This table contains calculated densities of states near the Fermi level for 8 crystals that contain nitrogen. Method: AM05+SOC. Code: VASP. Structures: relaxed with PBEsol prior to these calculations. Unlike the other columns, the mean atomic mass requires no calculation beyond the formula.

| crystal | DOS within 0.2 eV of the Fermi level (states/eV per atom) | mean atomic mass (u) |
|---|---|---|
| ZrTiN (Pmn2_1) | 0.502 | 51.03 |
| TiWN (Pmn2_1) | 0.497 | 81.90 |
| VW2N3 (P-6m2) | 0.470 | 76.77 |
| HfTiN (Pmn2_1) | 0.459 | 80.12 |
| NbMo3N4 (P-3m1) | 0.458 | 54.60 |
| HfMo3N4 (P-3m1) | 0.364 | 65.30 |
| Nb2VN3 (P-6m2) | 0.147 | 46.46 |
| TaN (WC type) | 0.027 | 97.48 |

Extremes of density of states near the Fermi level: maximum 0.502 states/eV per atom (ZrTiN), minimum 0.027 states/eV per atom (TaN). Sorting by density of states near the Fermi level does not bring the values of mean atomic mass into any recognizable order. Although HfTiN and NbMo3N4 nearly agree in density of states near the Fermi level, at 0.459 states/eV per atom and 0.458 states/eV per atom, their values of mean atomic mass are distinct: 80.12 u and 54.60 u.